This table holds the effective electron mass and mean nearest-neighbour distance of 11 crystals of space group Cmmm that contain oxygen. The numbers come from r2SCAN+rVV10 calculations run in the unnamed plane-wave code.

| crystal | electron mass (mₑ) | mean nearest-neighbour distance (Å) |
|---|---|---|
| HfSiSn2O8 | 0.318 | 1.91 |
| La4TeSO4 | 0.743 | 2.59 |
| Ba4MgZr5O15 | 0.878 | 2.22 |
| Si3GeO8 | 0.449 | 1.77 |
| Ba4Zr5PbO15 | 0.552 | 2.26 |
| Ba4Zr5SnO15 | 0.880 | 2.26 |
| TaSbO5 | 0.389 | 1.90 |
| SiCO4 | 0.443 | 1.62 |
| BaCaZr2O6 | 0.534 | 2.20 |
| SiSn2PbO8 | 0.204 | 1.92 |
| Ba4SrZr5O15 | 0.512 | 2.26 |

The mean nearest-neighbour distance is largest for La4TeSO4 (2.59 Å) and smallest for SiCO4 (1.62 Å). Crystals with a larger effective electron mass tend to have a larger mean nearest-neighbour distance as well. The trend is not strict. For Si3GeO8 the effective electron mass is 0.449 mₑ, for SiSn2PbO8 it is 0.204 mₑ. So Si3GeO8 has the larger effective electron mass. But the mean nearest-neighbour distance of Si3GeO8 (1.77 Å) is smaller than that of SiSn2PbO8 (1.92 Å).